## Calculated ionisation energy, electron affinity and minimum direct gap of films that contain aluminium

The following table gathers calculated values of the ionisation energy, electron affinity and minimum direct gap for 8 films that contain aluminium. All of them come from PBE calculations carried out in VASP 6.6.1. These calculations start from structures previously relaxed with r2SCAN.

\begin{tabular}{lrrrrr}
\hline
crystal & crystal structure & film & ionisation energy (eV) & electron affinity (eV) & minimum direct gap (eV) \\
\hline
ScAlIn2N4(010) & Cm & 8.5 Å & 4.8 & 3.636 & 1.163 \\
GaAlN2(100) & P-4m2 & 14.1 Å & 5.6 & 3.492 & 2.292 \\
Li3Al2GaO6(010) & C2/m & 8.5 Å & 6.0 & 2.551 & 3.458 \\
ScAlO3(11-20) & R3c & 10.1 Å & 6.6 & 2.731 & 3.882 \\
AlGa4As5(100) & Imm2 & 8.1 Å & 5.0 & 3.945 & 1.075 \\
AlIn2As3(100) & I-4m2 & 10.5 Å & 4.9 & 4.115 & 0.890 \\
Al2GaAs3(010) & Imm2 & 12.1 Å & 5.1 & 4.076 & 1.566 \\
AlGaAsP(010) & Cm & 11.8 Å & 5.3 & 4.203 & 1.608 \\
\hline
\end{tabular}

The electron affinity is largest for AlGaAsP(010) (4.203 eV) and smallest for Li3Al2GaO6(010) (2.551 eV). The electron affinity and the minimum direct gap broadly run against each other: where the electron affinity is larger, the minimum direct gap is usually smaller. The tendency breaks down for AlGaAsP(010) and AlGa4As5(100): AlGaAsP(010) has the larger electron affinity of the two (4.203 eV against 3.945 eV), yet its minimum direct gap (1.608 eV) is larger than that of AlGa4As5(100) (1.075 eV).